Calculations with r2SCAN+D3(BJ)-ATM in the unnamed plane-wave code gave the mean nearest-neighbour distance and formation energy listed here. The table holds 19 crystals of space group Cm. Mean atomic mass comes from the formula alone. No calculation is needed.

| crystal | mean nearest-neighbour distance (Å) | mean atomic mass (u) | formation energy (eV/atom) |
|---|---|---|---|
| Al2SiGeO7 | 1.6942 | 24.24 | −2.796 |
| Sc2SiGeO7 | 1.7441 | 27.51 | −3.131 |
| Ti2NbWO8 | 1.9417 | 41.71 | −2.849 |
| Mg2Zn3CdO6 | 1.9732 | 37.76 | −1.959 |
| Hf2NbWO8 | 1.9929 | 63.48 | −2.974 |
| Sc2AlInN4 | 2.1545 | 35.97 | −1.385 |
| NbW2CN2 | 2.1709 | 83.44 | −0.657 |
| Zn3Ga3Sb2AsS3 | 2.4044 | 68.33 | −0.562 |
| Ga4TeSe2S | 2.4383 | 74.56 | −0.624 |
| Zn3Al3Sb2AsSe3 | 2.4695 | 69.37 | −0.575 |
| Nb2Br5Cl3 | 2.4826 | 69.17 | −1.383 |
| Ga4Te3S | 2.4921 | 86.72 | −0.485 |
| AlGaIn4As6 | 2.5089 | 83.79 | −0.417 |
| Nb2Br7Cl | 2.5193 | 78.06 | −1.311 |
| CaMg2ZnCd2Se6 | 2.5571 | 71.06 | −1.182 |
| Hg3SeS2 | 2.5709 | 124.14 | −0.254 |
| AlIn5Sb4As2 | 2.6610 | 103.16 | −0.258 |
| Mg3Zn5Te8 | 2.6653 | 88.79 | −0.709 |
| Cs4GeSnICl11 | 2.6828 | 68.88 | −1.736 |

The largest mean nearest-neighbour distance in the table belongs to Cs4GeSnICl11. The smallest belongs to Al2SiGeO7. Mean atomic mass and mean nearest-neighbour distance tend to go together. Where the mean atomic mass is higher, the mean nearest-neighbour distance is usually larger too. The tendency does not hold for Ga4Te3S and Cs4GeSnICl11. The mean atomic mass is 86.72 u for Ga4Te3S and 68.88 u for Cs4GeSnICl11. The mean nearest-neighbour distance is 2.4921 Å for Ga4Te3S and 2.6828 Å for Cs4GeSnICl11, so smaller for Ga4Te3S.